The gap between filled and empty levels, maximum shift of a host atom, outward shift of the neighbours and defect formation energy of 14 point defects in crystals that contain nitrogen were calculated with r2SCAN, using VASP, and are collected in the table.

```
crystal     crystal structure                                               defect  gap between filled and empty levels (eV)  max. shift of a host atom (Å)  mean outward shift of neighbours (Å)  defect formation energy (eV)
ZnGeN2                    R3m                         Ge vacancy, cell of 27 atoms                                       0.0                           0.43                                 0.304                          4.60
AlGaB4N6                   Pm            B vacancy (site 3 of 4), cell of 23 atoms                                       0.0                           0.27                                 0.167                          7.25
Y2Sc3InN6                C2/m           Sc vacancy (site 1 of 2), cell of 23 atoms                                       0.0                           0.17                                 0.160                          9.90
Ge5SnN8                    Pm           Ge vacancy (site 4 of 5), cell of 27 atoms                                       0.5                           0.39                                 0.084                          8.89
Sc3AlN4                  P2/m            N vacancy (site 5 of 6), cell of 31 atoms                                       0.0                           0.07                                 0.059                          4.57
AlGaPN                   P3m1                          N vacancy, cell of 35 atoms                                       0.0                           0.44                                 0.032                          2.76
Al2Ga3InN6               P3m1            N vacancy (site 4 of 6), cell of 35 atoms                                       0.0                           0.04                                -0.015                          4.51
Al2GaN3                 P-3m1  N vacancy (next to 3 Al and 3 Ga), cell of 23 atoms                                       0.0                           0.09                                -0.019                          4.74
Sc3Al4GaN8                 Cm            N vacancy (site 4 of 8), cell of 31 atoms                                       0.7                           0.09                                -0.034                          4.86
ScInN2                   P2/m    Sc-on-In antisite (site 1 of 2), cell of 24 atoms                                       1.9                           0.08                                -0.041                         -4.57
ScAlInN3                 P3m1                  Al-on-In antisite, cell of 24 atoms                                       2.0                           0.12                                -0.120                         -2.47
AlBN2                     R3m                   B-on-Al antisite, cell of 52 atoms                                       3.8                           0.19                                -0.191                          0.27
AlIn2N3                  P3m1    Al-on-In antisite (site 1 of 2), cell of 24 atoms                                       0.9                           0.25                                -0.201                         -3.08
NaNO2                    Imm2                          O vacancy, cell of 31 atoms                                       1.0                           0.57                                -0.574                          2.56
```

Of all the entries, the Ge vacancy in ZnGeN2 has the largest outward shift of the neighbours, at 0.304 Å. The smallest is that of the O vacancy in NaNO2, at -0.574 Å. The outward shift of the neighbours tends to fall as the gap between filled and empty levels rises. Compare the Ge vacancy in Ge5SnN8 with the N vacancy in Al2GaN3: the gap between filled and empty levels is 0.5 eV and 0.0 eV respectively, so the Ge vacancy in Ge5SnN8 has the larger gap between filled and empty levels, yet its outward shift of the neighbours is larger (0.084 Å against -0.019 Å).

All defects are taken as neutral, with energies referred to the pure elements for the atoms exchanged.